## Densities of states near the Fermi level of crystals that contain tellurium: calculated values

The densities of states near the Fermi level of 15 crystals that contain tellurium have been calculated with rev-vdW-DF2, using Quantum ESPRESSO. The results are collected in the following table. The mean atomic mass in the table is not a result of the calculations but follows from the formula.

| crystal | structure | mean atomic mass (u) | DOS within 0.2 eV of the Fermi level (states/eV per atom) |
|---|---|---|---|
| PdTe2 | P6_3/mmc | 121 | 0.5 |
| Ti2PtTe4Se2 | P3m1 | 107 | 0.5 |
| GaBiSb2Te6 | R3m | 129 | 0.2 |
| Pt3Te2Se4 | P3m1 | 128 | 0.3 |
| NbReTe2S2 | P-6m2 | 100 | 1.0 |
| SnPbTe3 | R3m | 142 | 0.5 |
| Ga4Te3Se3 | C2/m | 90 | 0.3 |
| NiSb2Te4 | R-3m | 116 | 0.7 |
| PtWTe2Se2 | Pm | 132 | 0.4 |
| PtSnTe2S2 | P2/m | 106 | 0.2 |
| PtWSnTe6 | P3m1 | 140 | 0.6 |
| Ga2Pb2Te5 | P-3m1 | 132 | 0.4 |
| NiTe2 | CdI2 type | 105 | 0.6 |
| GaTe | P6_3/mmc | 99 | 0.0 |
| Sc2SnTe4 | R-3m | 103 | 0.9 |

The density of states near the Fermi level does not follow the mean atomic mass in any clear way here. The mean density of states near the Fermi level is 0.2 states/eV per atom for the 4 crystals that contain gallium and 0.6 states/eV per atom for all others.

No conclusion can be drawn from such calculations as to whether each of these crystals can be made, and some have been described only on paper.